**Results for crystals that contain lanthanum: effective electron mass, volume per atom and density**

Using VASP with PBEsol, I calculated the effective electron mass, volume per atom and density of 15 crystals that contain lanthanum, and these are the values. Unlike the other columns, the mean atomic mass follows directly from the formula.

\begin{tabular}{lrrrrr}
\hline
crystal & structure & electron mass (mₑ) & volume per atom (Å³) & mean atomic mass (u) & density (g/cm³) \\
\hline
LaYSi2O7 & C2/c & 0.548 & 13.8 & 36 & 4.34 \\
LaYAl2O6 & P3m1 & 0.413 & 11.8 & 38 & 5.34 \\
La2Si2O7 & Fd-3m & 0.351 & 11.3 & 41 & 5.98 \\
LaAl2SbO6 & R32 & 0.289 & 10.6 & 41 & 6.42 \\
LaY2GaO6 & P3m1 & 0.638 & 13.1 & 48 & 6.13 \\
LaSc2S4Cl & P4/mmm & 0.694 & 27.8 & 49 & 2.93 \\
LaYCl6 & P-6 & 2.422 & 24.3 & 55 & 3.76 \\
LaSc2Al2Bi3O12 & P-4 & 0.392 & 11.8 & 55 & 7.78 \\
La3ScO6 & Cm & 2.727 & 15.3 & 56 & 6.07 \\
La3YO6 & Pm & 1.226 & 15.3 & 60 & 6.53 \\
LaIn2BiO6 & R32 & 0.643 & 13.9 & 67 & 8.06 \\
LaLuO3 & R-3c & 0.597 & 14.3 & 72 & 8.43 \\
LaLuO3 & P-3m1 & 1.481 & 14.0 & 72 & 8.58 \\
LaHfNO2 & I2\_12\_12\_1 & 0.629 & 13.6 & 73 & 8.88 \\
LaIO & P4/nmm & 0.749 & 25.9 & 94 & 6.02 \\
\hline
\end{tabular}

Broadly, the effective electron mass rises with the volume per atom across the table, though not in every case. Compared with La3ScO6, LaSc2S4Cl has a larger volume per atom (27.8 Å³ against 15.3 Å³) and still an effective electron mass that is smaller (0.694 mₑ against 2.727 mₑ).

The calculations say nothing about whether each of these crystals can actually be made. Some are known only on paper.